The following table holds results for 9 crystals that contain chlorine, namely their volume per atom, band gap and density. These were computed with WC in GPAW. The mean atomic mass is taken from the formula of each crystal and does not come from the calculations.

\begin{tabular}{lrrrrr}
\hline
crystal & structure & mean atomic mass (u) & volume per atom (Å³) & band gap (eV) & density (g/cm³) \\
\hline
Cu2ICl & P-4m2 & 72 & 22.570 & 0.7 & 5.3 \\
Cd2AsCl & R3m & 84 & 28.632 & 0.0 & 4.9 \\
AgCl & wurtzite & 72 & 25.620 & 1.1 & 4.6 \\
CsCdCl3 & cubic perovskite & 70 & 28.092 & 1.7 & 4.2 \\
Sc3C2Cl & P-3m1 & 32 & 14.559 & 0.4 & 3.7 \\
Cs2NaYCl6 & Fm-3m & 59 & 30.374 & 5.1 & 3.2 \\
RbCl & P6\_3/mmc & 60 & 43.590 & 4.8 & 2.3 \\
LiCl & rock salt & 21 & 16.394 & 6.3 & 2.1 \\
Mg4PCl5 & P-62m & 31 & 24.287 & 2.7 & 2.1 \\
\hline
\end{tabular}

At 6.3 eV, the band gap of LiCl is the largest in this set, while Cd2AsCl has the smallest band gap, 0.0 eV. The band gap mostly runs against the density, so that a higher density tends to come with a smaller band gap. Sc3C2Cl and AgCl are one counterexample. The density of AgCl (4.6 g/cm³) is higher than that of Sc3C2Cl (3.7 g/cm³), but the band gap of AgCl (1.1 eV) is larger than that of Sc3C2Cl (0.4 eV).